**Calculated mean nearest-neighbour distance, work function, density of states near the Fermi level and surface energy of films that contain silicon**

Included here are 7 films that contain silicon, each with its mean nearest-neighbour distance, work function, density of states near the Fermi level and surface energy. The calculations were carried out in SIESTA at the revPBE level.

| crystal | crystal structure | film | mean nearest-neighbour distance (Å) | work function (eV) | DOS within 0.2 eV of the Fermi level (states/eV per atom) | surface energy (J/m²) |
|---|---|---|---|---|---|---|
| TiSi(010) | Cmmm | 4.1 Å | 2.64 | 3.25 | 0.52 | 1.01 |
| Y2AlSi2Sn(010) | C2/m | 8.3 Å | 2.76 | 3.33 | 0.44 | 0.85 |
| CaSi2(10-11) | R-3m | 9.7 Å | 2.63 | 3.67 | 0.57 | 0.89 |
| ZrCo2Si2(100) | I4/mmm | 5.6 Å | 2.36 | 4.13 | 1.08 | 2.53 |
| TiVSi4(010) | Amm2 | 5.2 Å | 2.49 | 4.20 | 0.75 | 1.84 |
| HfNi2Si2(100) | I4/mmm | 7.5 Å | 2.38 | 4.32 | 0.86 | 2.25 |
| Pt2Si(101) | I4/mmm | 9.9 Å | 2.43 | 4.69 | 0.35 | 1.25 |

Of the crystals listed, TiSi(010) has the smallest work function (3.25 eV) and Pt2Si(101) the largest (4.69 eV). Crystals with a larger mean nearest-neighbour distance generally have a smaller work function, although the pattern is not without exceptions. The trend does not hold for Pt2Si(101) and ZrCo2Si2(100). Although Pt2Si(101) has the larger mean nearest-neighbour distance of the two (2.43 Å versus 2.36 Å), its work function of 4.69 eV is larger than that of ZrCo2Si2(100) (4.13 eV).